**Crystals of space group Pm that contain sulfur: formation energy, density and volume per atom from calculation**

The formation energy, density and volume per atom shown for these 9 crystals of space group Pm that contain sulfur are calculated values, obtained with LDA in SIESTA. The mean atomic mass column is read off the formula, not computed in the runs.

| crystal | formation energy (eV/atom) | density (g/cm³) | volume per atom (Å³) | mean atomic mass (u) |
|---|---|---|---|---|
| Sn2Pb2Se3S | -0.5367 | 7.3 | 26.2 | 115.1 |
| TaWTe2S2 | -0.6784 | 8.7 | 21.8 | 114.0 |
| SnPb3S4 | -0.6669 | 7.3 | 24.8 | 108.6 |
| Sb4Te2Se3S | -0.2624 | 6.1 | 27.5 | 101.1 |
| Ti2W2Se7S | -0.8761 | 7.4 | 19.6 | 87.4 |
| In4SeS3 | -0.6186 | 5.7 | 22.9 | 79.3 |
| ReW2MoS8 | -0.9070 | 7.3 | 17.2 | 75.5 |
| AlGa3In4Se5S3 | -0.6040 | 4.9 | 25.0 | 74.2 |
| Ta3NbS10 | -0.8451 | 4.8 | 23.4 | 68.3 |

- A higher density generally goes with a higher mean atomic mass here, although individual crystals may not follow it.
- The rule does not hold for every pair. Ti2W2Se7S has a higher density than Sn2Pb2Se3S (7.4 g/cm³ against 7.3 g/cm³), yet a lower mean atomic mass (87.4 u against 115.1 u).
- Mean atomic mass divided by volume per atom gives the density. If the mass is in u and the volume in Å³, a factor of 1.6605 turns the result into g/cm³.
- Across the table, densities run from 4.8 g/cm³ for Ta3NbS10 to 8.7 g/cm³ for TaWTe2S2.